## Crystals that contain silicon, computed longitudinal speed of sound and Poisson's ratio

This entry records calculated longitudinal speed of sound and Poisson's ratio for 9 crystals that contain silicon. All values were obtained with PBEsol as implemented in VASP 6.6.1.

| crystal | longitudinal speed of sound (km/s) | Poisson's ratio |
|---|---|---|
| TaSi3C4 (P3m1) | 8.014 | 0.27 |
| Si2PbN4 (Imma) | 7.570 | 0.23 |
| Nb4Si2CN (P-3m1) | 7.213 | 0.30 |
| ZrSiC2 (P6_3mc) | 7.067 | 0.38 |
| SiGe (I-4m2) | 6.322 | 0.22 |
| Si4Ge3Sn (P-43m) | 5.870 | 0.23 |
| TaPdSi (Pnma) | 5.388 | 0.32 |
| YOs2Si2 (I4/mmm) | 5.345 | 0.29 |
| SiGe2Sn (P-4m2) | 4.880 | 0.24 |

Within this set, the longitudinal speed of sound shows no evident dependence on the Poisson's ratio. The highest longitudinal speed of sound in the table belongs to TaSi3C4, at 8.014 km/s. The lowest belongs to SiGe2Sn, at 4.880 km/s.